Lead vacancies: maximum shift of a host atom and maximum gap near the Fermi level

Listed below are 8 lead vacancies together with their maximum shift of a host atom and maximum gap near the Fermi level. All values were obtained from rev-vdW-DF2 calculations performed in VASP.

| crystal | crystal structure | defect | max. shift of a host atom (Å) | max. gap near the Fermi level (eV) |
|---|---|---|---|---|
| PbI2 | CdI2 type | Pb vacancy, −3% biaxial strain in the (0001) plane, cell of 26 atoms | 0.13 | 2.3 |
| MgPbO2 | P4mm | Pb vacancy (site 1 of 3), cell of 23 atoms | 0.91 | 0.7 |
| SnPb4Te2S3 | R3m | Pb vacancy (site 2 of 4), cell of 29 atoms | 0.17 | 0.7 |
| ZnPbS2 | P6_3mc | Pb vacancy, cell of 31 atoms | 0.22 | 1.0 |
| SnPbO2 | P4mm | Pb vacancy, cell of 31 atoms | 0.19 | 1.0 |
| PbBr2 | P6_3mc | Pb vacancy, cell of 23 atoms | 0.33 | 2.1 |
| MgPb3O4 | P4mm | Pb vacancy (site 1 of 3), cell of 31 atoms | 0.19 | 1.7 |
| PbSe | rock salt | Pb vacancy, cell of 31 atoms | 0.07 | 0.3 |

These data do not suggest a clear dependence of the maximum gap near the Fermi level on the maximum shift of a host atom. The 3 crystals that contain oxygen have a mean maximum shift of a host atom of 0.43 Å, compared with 0.18 Å for the others.